**Electron affinity and minimum direct gap of films that contain oxygen: calculated values**

The table lists 9 films that contain oxygen together with their electron affinity and minimum direct gap. All values were calculated with PBEsol in GPAW.

```
crystal         crystal structure                     film  electron affinity (eV)  minimum direct gap (eV)
Sn3Se3S2O(110)                  –    8 Å, O at the surface                   5.238                      0.6
MgCdSnO4(010)                   –  10 Å, Mg at the surface                   5.202                      1.4
TiO2(110)                  rutile                    6.5 Å                   5.137                      2.4
Ta2O5(010)                      –   13 Å, O at the surface                   4.735                      1.9
AuBiO3(010)                  Ama2                    6.6 Å                   4.363                      1.5
TiZnO3(11-20)                 R-3                    5.1 Å                   4.059                      2.9
Mg2CdO3(001)                    –   7 Å, Mg at the surface                   3.539                      2.3
Sr2MgWO6(100)                I4/m                    5.6 Å                   2.231                      2.7
Y2O3(0001)                   R-3c                    5.0 Å                   1.236                      2.5
```

Look at the column for the electron affinity. Its largest entry, 5.238 eV, is that of Sn3Se3S2O(110). Its smallest entry, 1.236 eV, is that of Y2O3(0001). The electron affinity and the minimum direct gap are roughly opposed here. A larger electron affinity generally comes with a smaller minimum direct gap.

An exception to the trend: TiO2(110) has a larger electron affinity than AuBiO3(010) (5.137 eV against 4.363 eV), but a larger minimum direct gap (2.4 eV against 1.5 eV). We find the same kind of exception for TiZnO3(11-20) and Y2O3(0001). Here TiZnO3(11-20) has the larger electron affinity, 4.059 eV compared with 1.236 eV. Its minimum direct gap should then follow the tendency. Instead, the minimum direct gap of TiZnO3(11-20) is larger, at 2.9 eV compared with 2.5 eV for Y2O3(0001). Compare Sn3Se3S2O(110) and TiO2(110). Their electron affinities are nearly equal, 5.238 eV and 5.137 eV. Their minimum direct gaps differ clearly, 0.6 eV against 2.4 eV.